**Results for crystals that contain oxygen (band gaps)**

What follows are calculated band gaps for 16 crystals that contain oxygen. I did the calculations in SIESTA at the PBE+U level. Before these calculations I had relaxed the crystal structures with PBEsol. Keep in mind that the mean atomic mass is not a computed result. It is fixed by the composition.

| crystal | structure | mean atomic mass (u) | band gap (eV) |
|---|---|---|---|
| Ta2FeBiO8 | Cm | 62.89 | 1.57 |
| Cu2SeSO8 | Amm2 | 30.51 | 0.52 |
| HfTiO4 | C2/m | 48.39 | 3.15 |
| Ta3VO10 | P4mm | 53.84 | 0.30 |
| KLaHf2O6 | Amm2 | 63.10 | 3.52 |
| HfTiO4 | I4_1/a | 48.39 | 3.49 |
| AlCoO3 | R-3 | 26.78 | 2.63 |
| Ba2TiMnO6 | Fm-3m | 47.35 | 0.99 |
| MgZnIr4O8 | F-43m | 70.47 | 0.83 |
| CdTiO3 | R-3 | 41.65 | 3.26 |
| ScInCu2O4 | P2/m | 43.86 | 1.52 |
| Ba2TaFeO6 | Fm-3m | 60.74 | 1.44 |
| Li3PO4 | Pmn2_1 | 14.47 | 6.09 |
| MgZnCo4O8 | F-43m | 32.39 | 1.93 |
| CoO | R3m | 37.47 | 0.86 |
| Ba2ZrTiO6 | Fm-3m | 50.97 | 2.66 |

The band gap ranges from 0.30 eV for Ta3VO10 up to 6.09 eV for Li3PO4. There is no pattern I can make out linking band gap to mean atomic mass for these crystals.